The table lists lattice parameter a and density for 9 crystals with the spinel structure, calculated with PET-MAD-S 1.6 in UPET 0.3.1. The column for mean atomic mass is computed from the formula alone.

```
crystal  a (Å)  mean atomic mass (u)  density (g/cm³)
CaY2Se4  11.99                 76.25              4.1
In2CdO4   9.19                 58.01              6.9
ZnIn2O4   8.92                 51.29              6.7
MgIn2O4   8.94                 45.42              5.9
FeNi2S4   9.32                 43.07              4.9
V2GaO4    8.26                 33.66              5.6
CdAl2O4   8.38                 32.91              5.2
Ge2SiN4   8.05                 32.77              5.8
Mg2GeO4   8.25                 26.46              4.4
```

CaY2Se4 has the largest lattice parameter a, at 11.99 Å. Ge2SiN4 has the smallest, at 8.05 Å. The data show a tendency for mean atomic mass to increase with lattice parameter a: entries with a larger lattice parameter a mostly have a higher mean atomic mass.

FeNi2S4 and ZnIn2O4 do not follow this tendency. FeNi2S4 has the larger lattice parameter a (9.32 Å against 8.92 Å), but its mean atomic mass is lower (43.07 u against 51.29 u). Mean lattice parameter a: 8.66 Å for the 6 crystals that contain oxygen, 9.79 Å for the remaining ones.